**Table of effective hole mass and minimum direct gap for crystals that contain tin**

I calculated the effective hole mass and minimum direct gap of 9 crystals that contain tin with LAK, using VASP, and the values are collected in the table below. I should mention that the geometries were relaxed beforehand with rev-vdW-DF2.

| crystal | structure | hole mass (mₑ) | minimum direct gap (eV) |
|---|---|---|---|
| SnBiSbTe4 | R3m | 0.1 | 0.422 |
| SnSe | Cmcm | 0.1 | 0.812 |
| Sn4TeSe2S | Pm | 0.3 | 0.991 |
| HfSn2Se3S3 | P3m1 | 0.3 | 1.691 |
| GeSn2Se3S3 | P3m1 | 0.5 | 0.948 |
| ZnSn3O4 | P4mm | 0.8 | 1.978 |
| MgSn3O4 | P4mm | 0.9 | 2.129 |
| SnPbO2 | P4/nmm | 1.7 | 1.997 |
| GeSnO2 | P4/nmm | 3.5 | 1.243 |

I get the largest minimum direct gap for MgSn3O4 (2.129 eV) and the smallest minimum direct gap for SnBiSbTe4 (0.422 eV). Where the minimum direct gap is larger, the effective hole mass is mostly larger as well. One case that goes against this is ZnSn3O4 and GeSnO2: ZnSn3O4 has the larger minimum direct gap of the two (1.978 eV against 1.243 eV), yet its effective hole mass of 0.8 mₑ is smaller than the 3.5 mₑ of GeSnO2. If I take only the 4 crystals that contain oxygen, the minimum direct gap averages 1.837 eV. The others average 0.973 eV.